## Minimum direct gaps of crystals that contain tungsten

The minimum direct gaps in this table were calculated for 17 crystals that contain tungsten with HSE06@PBE. The calculations were run in GPAW. Structural relaxation had been done earlier, with PBEsol. The mean atomic mass is included for comparison. It follows from the formula and was not calculated.

| crystal | structure | mean atomic mass (u) | minimum direct gap (eV) |
|---|---|---|---|
| ZrWO5 | I4mm | 50.7 | 3.183 |
| Ba2CdWO6 | Fm-3m | 66.7 | 5.119 |
| WMoO6 | Pmm2 | 47.0 | 2.235 |
| W3MoO12 | I4mm | 52.5 | 2.002 |
| ZnWO4 | P2/c | 52.2 | 4.751 |
| HfWN2O2 | Pc | 70.4 | 2.258 |
| Sr2ZnWO6 | P2_1/c | 52.0 | 5.141 |
| Sr2MgWO6 | I4/m | 47.9 | 4.864 |
| WSn3Pb3O12 | R3 | 71.2 | 3.602 |
| Mg6WSeO12 | R-3 | 30.0 | 4.792 |
| WSn2O5 | C2/m | 62.7 | 3.663 |
| WSnO5 | Pmn2_1 | 54.6 | 2.932 |
| WSb2O6 | Aea2 | 58.2 | 2.346 |
| Ba2CaWO6 | Fm-3m | 59.5 | 4.670 |
| WMoO6 | P4mm | 47.0 | 1.820 |
| Ga3In3WO12 | R3 | 48.9 | 3.965 |
| W2MoO9 | Cmmm | 50.6 | 2.604 |

Of all entries, WMoO6 (P4mm) has the smallest minimum direct gap at 1.820 eV, and Sr2ZnWO6 the largest at 5.141 eV. For the crystals listed, the mean atomic mass and the minimum direct gap appear to be unrelated in any clear way. Among the 4 crystals that contain molybdenum, the minimum direct gap averages 2.165 eV, while the others average 3.945 eV.